**Data on formation energy, volume per atom and minimum direct gap for crystals that contain aluminium**

Covered here: 8 crystals that contain aluminium, each with its formation energy, volume per atom and minimum direct gap as calculated by LDA in SIESTA.

| crystal | structure | formation energy (eV/atom) | volume per atom (Å³) | minimum direct gap (eV) |
|---|---|---|---|---|
| Al4Sb3As | P3m1 | −0.218 | 27.11 | 0.38 |
| AlIn5As2P4 | Cm | −0.262 | 24.94 | 0.75 |
| Al3In2AsP4 | R3m | −0.413 | 22.57 | 1.74 |
| Al3AsP2 | I-4m2 | −0.561 | 21.03 | 1.76 |
| AlGaS3 | R32 | −1.089 | 17.34 | 1.57 |
| Al3Ga2InN6 | Pm | −1.309 | 11.28 | 2.16 |
| ScAlN2 | P-3m1 | −2.162 | 9.52 | 1.24 |
| AlGaO3 | R32 | −2.934 | 8.97 | 4.33 |

Al4Sb3As has the largest volume per atom in the table, at 27.11 Å³, and AlGaO3 the smallest, at 8.97 Å³. Ranks in volume per atom and in formation energy agree for every entry. The 4 crystals that contain arsenic have a mean volume per atom of 23.91 Å³, the others one of 11.78 Å³.